### Point defects in crystals that contain zirconium and their calculated defect formation energy and gap between filled and empty levels

For 6 point defects in crystals that contain zirconium, the defect formation energy and gap between filled and empty levels given below were calculated at the rev-vdW-DF2 level using Quantum ESPRESSO.

| crystal | crystal structure | defect | defect formation energy (eV) | gap between filled and empty levels (eV) |
|---|---|---|---|---|
| ZrSeS | C2/m | Zr interstitial, cell of 37 atoms | -1.858 | 0.000 |
| Zr2Se3S | Cm | Se-on-S antisite, cell of 36 atoms | 0.478 | 0.290 |
| ZrC | R3m | Zr interstitial, cell of 29 atoms | 3.835 | 0.000 |
| ZrHf2Se3S3 | P3m1 | Se-on-Hf antisite (next to 3 S and 3 Se), cell of 36 atoms | 5.125 | 0.029 |
| ZrHfSe4 | P-3m1 | Zr vacancy, +1.5% biaxial strain in the (0001) plane, cell of 23 atoms | 5.917 | 0.695 |
| ZrHf3Se5S3 | Cm | Hf vacancy (site 2 of 3), cell of 23 atoms | 6.350 | 0.509 |

Of all entries, the defect formation energy is highest for the Hf vacancy in ZrHf3Se5S3, at 6.350 eV, and lowest for the Zr interstitial in ZrSeS, at -1.858 eV. Defect formation energy and gap between filled and empty levels broadly go together in this set, with a higher defect formation energy usually matched by a larger gap between filled and empty levels. The Zr interstitial in ZrC and the Se-on-S antisite in Zr2Se3S run against this tendency. The defect formation energy of the Zr interstitial in ZrC is higher (3.835 eV against 0.478 eV), yet its gap between filled and empty levels is smaller (0.000 eV against 0.290 eV). The defects considered are neutral. Their energies are given for exchange of atoms with the pure elements.